# Volume per atom, lattice parameter c and density of crystals of the CdI2 type

For 10 crystals of the CdI2 type I computed the volume per atom, lattice parameter c and density using SevenNet-l3i5+D3(BJ) as implemented in SevenNet 0.13.0. The values are collected below.

| crystal | volume per atom (Å³) | c (Å) | density (g/cm³) |
|---|---|---|---|
| PbI2 | 41.99 | 6.992 | 6.077 |
| CdI2 | 35.39 | 6.803 | 5.728 |
| SnSe2 | 26.20 | 6.175 | 5.845 |
| HfSe2 | 24.49 | 6.138 | 7.605 |
| SnS2 | 22.56 | 5.836 | 4.486 |
| ZrS2 | 22.03 | 5.749 | 3.903 |
| MgCl2 | 21.65 | 5.726 | 2.434 |
| PtS2 | 17.68 | 4.811 | 8.115 |
| HfO2 | 13.78 | 4.584 | 8.455 |
| SnO2 | 13.33 | 4.449 | 6.257 |

The largest lattice parameter c here belongs to PbI2, at 6.992 Å. At the other end is SnO2, with 4.449 Å. There is no exception here: the lattice parameter c and the volume per atom put the crystals in the same order. In the series SnO2 4.449 Å, SnS2 5.836 Å, SnSe2 6.175 Å, where only one element changes down its group, the lattice parameter c increases every time.